# Crystals of space group C2/m: computed band gap and longitudinal speed of sound

Below are the band gap and longitudinal speed of sound of 14 crystals of space group C2/m. These were computed, not measured. We used PBEsol as run in VASP. The mean atomic mass in the table followed directly from each formula.

| crystal | band gap (eV) | longitudinal speed of sound (km/s) | mean atomic mass (u) |
|---|---|---|---|
| Sr | 0.00 | 2.77 | 87.62 |
| Sb4Te3Se3 | 0.00 | 3.16 | 110.68 |
| GeSn2Te4 | 0.00 | 2.93 | 117.21 |
| NbMoSi4 | 0.00 | 8.23 | 50.20 |
| GeSn2Te2Se2 | 0.00 | 3.25 | 103.31 |
| Sc3AlN4 | 0.19 | 9.98 | 27.23 |
| Ca6Si2SO | 0.57 | 5.83 | 34.47 |
| Ba3SrLi4P4 | 0.91 | 4.81 | 54.27 |
| Cs2CuAuO2 | 1.17 | 2.23 | 93.06 |
| Sc2AlInN4 | 1.52 | 8.32 | 35.97 |
| Mg2TiGeO6 | 2.24 | 7.75 | 26.51 |
| CaCd2C3N6 | 2.63 | 5.47 | 32.08 |
| Ta2CdO6 | 3.67 | 4.80 | 63.37 |
| MgSiO3 | 4.48 | 8.52 | 20.08 |

The longitudinal speed of sound ranged from 2.23 km/s for Cs2CuAuO2 to 9.98 km/s for Sc3AlN4. Longitudinal speed of sound and mean atomic mass tended to move in opposite directions. A higher longitudinal speed of sound usually came with a lower mean atomic mass. The tendency failed for NbMoSi4 and CaCd2C3N6. NbMoSi4 had a higher longitudinal speed of sound (8.23 km/s against 5.47 km/s). But its mean atomic mass of 50.20 u was higher than the 32.08 u of CaCd2C3N6. Among the crystals that contain tellurium, 3 in all, the longitudinal speed of sound averaged 3.11 km/s. The remaining crystals averaged 6.25 km/s.